Crystals of space group R-3: band gap, mean nearest-neighbour distance and density

For 6 crystals of space group R-3, the table gives the band gap, mean nearest-neighbour distance and density as calculated with r2SCAN in the unnamed plane-wave code. The mean atomic mass comes from the formula alone, not from the calculations.

<table>
<tr><th>crystal</th><th>band gap (eV)</th><th>mean nearest-neighbour distance (Å)</th><th>density (g/cm³)</th><th>mean atomic mass (u)</th></tr>
<tr><td>Y3Pt4</td><td>0.00</td><td>2.84</td><td>12.115</td><td>150</td></tr>
<tr><td>In2S3</td><td>1.00</td><td>2.59</td><td>4.681</td><td>65</td></tr>
<tr><td>Ni5AuSn6</td><td>0.00</td><td>2.55</td><td>9.304</td><td>100</td></tr>
<tr><td>NbAgS3</td><td>0.00</td><td>2.39</td><td>4.744</td><td>59</td></tr>
<tr><td>CaTiO3</td><td>4.15</td><td>1.96</td><td>3.731</td><td>27</td></tr>
<tr><td>CdSiO3</td><td>3.10</td><td>1.86</td><td>6.054</td><td>38</td></tr>
</table>

Crystals with a higher mean atomic mass mostly have a smaller band gap. In2S3 and NbAgS3 run against this tendency. In2S3 has the higher mean atomic mass, 65 u against 59 u, but its band gap, 1.00 eV, is larger than the 0.00 eV of NbAgS3.